Crystals of space group P3m1 that contain selenium: lattice parameter a and density

Calculated values of lattice parameter a and density for 13 crystals of space group P3m1 that contain selenium follow. Method: r2SCAN+D4, program: the unnamed code. Mean atomic mass needs no calculation. The formula fixes it. The calculations leave open whether all of these crystals can be made. A few exist only on paper.

| crystal | mean atomic mass (u) | a (Å) | density (g/cm³) |
|---|---|---|---|
| Mg5CdSe6 | 59.0 | 4.23 | 3.702 |
| AlGaTeSe | 75.8 | 3.92 | 4.514 |
| MgCd5Te4Se2 | 104.6 | 4.51 | 5.357 |
| Zn5CdSe6 | 76.1 | 4.03 | 5.393 |
| Ga3InTeSe3 | 86.1 | 3.89 | 5.227 |
| Al4TeSe2S | 53.2 | 3.79 | 3.420 |
| Li2Ga2Se3S | 52.8 | 3.72 | 4.389 |
| Ga3InSe4 | 80.0 | 3.82 | 5.137 |
| Zn4SeS3 | 54.6 | 3.84 | 4.506 |
| GaInSeS | 73.9 | 3.80 | 4.808 |
| Ga2Ag2Se3S | 78.0 | 4.21 | 5.434 |
| Ga4Se3S | 68.5 | 3.71 | 4.768 |
| Cd5HgTe4Se2 | 119.2 | 4.52 | 6.058 |

Of all entries, Cd5HgTe4Se2 reaches the highest density (6.058 g/cm³), while Al4TeSe2S has the lowest (3.420 g/cm³). Where the density is higher, the mean atomic mass is usually higher too.

Counterexample: Zn5CdSe6, density 5.393 g/cm³, mean atomic mass 76.1 u, against Ga3InTeSe3, density 5.227 g/cm³, mean atomic mass 86.1 u. The density is higher for Zn5CdSe6, the mean atomic mass lower. Ga3InTeSe3 is less dense than Zn5CdSe6 despite its heavier atoms, because each atom takes up more room: 27.3 Å³ compared with 23.4 Å³. With density equal to mean atomic mass over volume per atom, that fully accounts for the result. Similar density does not mean similar mean atomic mass: MgCd5Te4Se2 and Ga2Ag2Se3S have 5.357 g/cm³ and 5.434 g/cm³, yet 104.6 u and 78.0 u.